Using VASP at the PBE level, the volume per atom and density were obtained for 11 crystals that contain aluminium. They are listed below. The mean atomic mass is fixed by the formula and is not an output of the calculations.

| crystal | structure | volume per atom (Å³) | mean atomic mass (u) | density (g/cm³) |
|---|---|---|---|---|
| Al2Te2O | P6/mmm | 32.97 | 65.0 | 3.27 |
| TaAl2N3 | P6/mmm | 9.90 | 46.2 | 7.74 |
| Ti3Al4Ni | Im-3m | 15.25 | 38.8 | 4.22 |
| Al2Co | cubic Laves | 13.92 | 37.6 | 4.49 |
| Al2Ni | C2/m | 13.93 | 37.6 | 4.48 |
| KAl | CsCl type | 35.31 | 33.0 | 1.55 |
| Al2Cl3 | R-3c | 33.08 | 32.1 | 1.61 |
| AlSi3 | I4/mmm | 14.86 | 27.8 | 3.11 |
| Al3Si2F | P-3m1 | 16.77 | 26.0 | 2.58 |
| Al2O | P4/mmm | 13.72 | 23.3 | 2.82 |
| ScAl7N8 | P3m1 | 11.08 | 21.6 | 3.24 |

The volume per atom tends to fall as the density rises. Ti3Al4Ni and Al2O go against this: Ti3Al4Ni has the higher density (4.22 g/cm³ against 2.82 g/cm³), yet its volume per atom is larger (15.25 Å³ against 13.72 Å³).

Ti3Al4Ni takes up more room per atom than Al2O, yet it is denser. The reason is the mean atomic mass, which is 38.8 u for Ti3Al4Ni and only 23.3 u for Al2O. The tendency also fails for Al2Ni and ScAl7N8. Although Al2Ni has the higher density of the two (4.48 g/cm³, against 3.24 g/cm³ for ScAl7N8), its volume per atom is larger: 13.93 Å³ as opposed to 11.08 Å³. Why is Al2Ni denser than ScAl7N8 when its atoms have more room? Its atoms are heavier on average, 37.6 u compared with 21.6 u. The density hardly differs between Al2Te2O and ScAl7N8 (3.27 g/cm³, 3.24 g/cm³), while the volume per atom does: 32.97 Å³ against 11.08 Å³. At 7.74 g/cm³, the density of TaAl2N3 is the highest in the table. That of KAl, 1.55 g/cm³, is the lowest.